The table below gives the lattice parameter a, maximum zone-centre phonon frequency without LO shift and band gap of 6 crystals with the rock-salt structure that contain chlorine, calculated with PBEsol in GPAW 26.7.0.

| crystal | a (Å) | max. phonon at Γ, no LO shift (cm⁻¹) | band gap (eV) |
|---|---|---|---|
| LiCl | 5.0729 | 221.29 | 6.33 |
| AgCl | 5.4450 | 117.15 | 0.70 |
| NaCl | 5.5887 | 169.35 | 5.05 |
| KCl | 6.2297 | 140.83 | 5.13 |
| TlCl | 6.3150 | 76.77 | 2.01 |
| CsCl | 6.8967 | 99.02 | 4.89 |

You will see that band gap and maximum zone-centre phonon frequency without LO shift tend to rise together: where the band gap is larger, the maximum zone-centre phonon frequency without LO shift is mostly higher as well. A counterexample is KCl, which has a larger band gap than NaCl (5.13 eV against 5.05 eV) and still a maximum zone-centre phonon frequency without LO shift that is lower (140.83 cm⁻¹ against 169.35 cm⁻¹).